The values below are mean nearest-neighbour distance, minimum direct gap and effective hole mass of 12 crystals that contain aluminium, computed with r2SCAN as implemented in VASP.

```
crystal     structure  mean nearest-neighbour distance (Å)  minimum direct gap (eV)  hole mass (mₑ)
AlIn4Sb5        I-4m2                               2.7937                      0.4             0.1
AlIn2SbAs2       Imm2                               2.6060                      0.4             0.1
Al2GaInS6       P-6m2                               2.4428                      0.7             0.2
Al4SbP3          Amm2                               2.4078                      0.8             0.3
Al2Ga3P5          R3m                               2.3620                      2.2             0.3
AlB2AsP2        I-4m2                               2.0900                      0.9             0.3
YScAl2N4         P4mm                               1.9875                      0.6             0.4
LuAl2CNO         R-3m                               1.9862                      1.6             0.4
Sc3AlInN5        Imm2                               2.1817                      1.5             0.5
Al2GaInN4        P3m1                               1.9297                      1.5             0.7
Sc2AlBiO6       P-6m2                               2.0385                      2.3             0.9
MgAlNO         Pmc2_1                               1.8804                      3.9             1.5
```

The mean nearest-neighbour distance generally runs against the effective hole mass: a larger effective hole mass mostly comes with a smaller mean nearest-neighbour distance. The tendency does not hold for Sc2AlBiO6 and LuAl2CNO. With 0.9 mₑ against 0.4 mₑ, Sc2AlBiO6 leads in effective hole mass, while its mean nearest-neighbour distance of 2.0385 Å is larger than the 1.9862 Å of LuAl2CNO.